Crystals that contain germanium: density, minimum optical phonon frequency, maximum zone-centre phonon frequency without LO shift and formation energy

The table below lists the density, minimum optical phonon frequency, maximum zone-centre phonon frequency without LO shift and formation energy of 8 crystals that contain germanium, all calculated with PET-MAD-S 1.6 in UPET.

| crystal | structure | density (g/cm³) | min. optical phonon at Γ (cm⁻¹) | max. phonon at Γ, no LO shift (cm⁻¹) | formation energy (eV/atom) |
|---|---|---|---|---|---|
| Li3GeC2 | Imm2 | 2.1 | −110 | 1891 | 0.2655 |
| GeSnP2 | I-42d | 4.7 | 43 | 352 | 0.1713 |
| Cu2GePbS4 | I-4 | 5.1 | 32 | 335 | −0.3794 |
| VAlGe2 | R3m | 4.9 | 59 | 323 | 0.4453 |
| SrZrZn6Ge3 | P-6 | 6.6 | 62 | 252 | −0.3303 |
| LaGe2 | I4_1/amd | 6.7 | −30 | 202 | −0.7218 |
| Ge3TeSe2 | C2/c | 5.8 | −108 | 178 | −0.0815 |
| GeSnSeS | P4/mmm | 5.3 | −169 | 99 | −0.2551 |

The formation energy is highest for VAlGe2 (0.4453 eV/atom) and lowest for LaGe2 (−0.7218 eV/atom). As a rough guide, the crystals whose density is higher are mostly the ones whose formation energy is lower. An example that does not fit is Ge3TeSe2, whose density of 5.8 g/cm³ is higher than the 5.1 g/cm³ of Cu2GePbS4, while its formation energy, at −0.0815 eV/atom, is higher than the −0.3794 eV/atom of Cu2GePbS4.

In the phonon table, a negative frequency is how an imaginary frequency is listed. An imaginary frequency means that the structure is not stable in this form.